Crystals of space group R-3m compared by band gaps

None of the values below were measured. The band gaps of these 10 crystals of space group R-3m were calculated with vdW-DF-cx in VASP. Before these calculations, the crystal structures had been relaxed with PBE. Unlike the other columns, the mean atomic mass needs no calculation, since the formula alone fixes it. A word of caution: calculations like these do not show that each crystal can be made, and some have never existed outside of paper.

```
crystal   mean atomic mass (u)  band gap (eV)
Y2ScAlN4                 38.22           0.28
ZrHf                    134.86           0.00
Ca2Pt3O8                 61.03           0.95
Mn3Cr3O8                 32.06           0.00
Y2ScInN4                 49.20           0.83
Mn3Fe3O8                 32.88           0.00
BaGeF6                   40.49           5.61
Y2ScGaN4                 43.56           0.60
Sr2Pt3O8                 68.34           0.52
LaY4N5                   56.46           0.17
```

The band gap climbs steadily along Y2ScAlN4 0.28 eV, Y2ScGaN4 0.60 eV, Y2ScInN4 0.83 eV, where one element is swapped for the next one down its group. No clear pattern links band gap and mean atomic mass among these crystals.